## Calculated density and maximum zone-centre phonon frequency without LO shift of crystals of three elements

The table below lists the calculated density and maximum zone-centre phonon frequency without LO shift of 14 crystals of three elements. All values were obtained with PET-OMAD-S in UPET.

| crystal | structure | density (g/cm³) | max. phonon at Γ, no LO shift (cm⁻¹) |
|---|---|---|---|
| SiH2Se | P4/mmm | 3.361 | 1441.4 |
| Ti3TaSi4 | Pmmm | 6.229 | 393.7 |
| InPt2P | Pmn2_1 | 13.241 | 400.4 |
| Ti2VC3 | Immm | 5.338 | 674.8 |
| CdPb5S6 | C2/m | 7.507 | 236.9 |
| Zn3SeS2 | P3m1 | 4.639 | 328.7 |
| PtMo6Si | Pm-3 | 11.200 | 317.9 |
| LiZnPd2 | Heusler | 8.998 | 398.4 |
| KNbSe2 | P6_3/mmc | 5.427 | 300.4 |
| Al3Cu2Ag | P2/m | 6.175 | 319.7 |
| Ca4BiAs | I4mm | 4.213 | 227.6 |
| LiCuCl2 | Pmn2_1 | 3.061 | 366.9 |
| LiTaO3 | P6_322 | 8.028 | 847.0 |
| HgCdSe2 | P-4m2 | 6.869 | 179.7 |

Of all the entries, InPt2P reaches the highest density, 13.241 g/cm³, whereas LiCuCl2 shows the lowest, 3.061 g/cm³. Sorting the crystals by density brings no visible order to their maximum zone-centre phonon frequency without LO shift.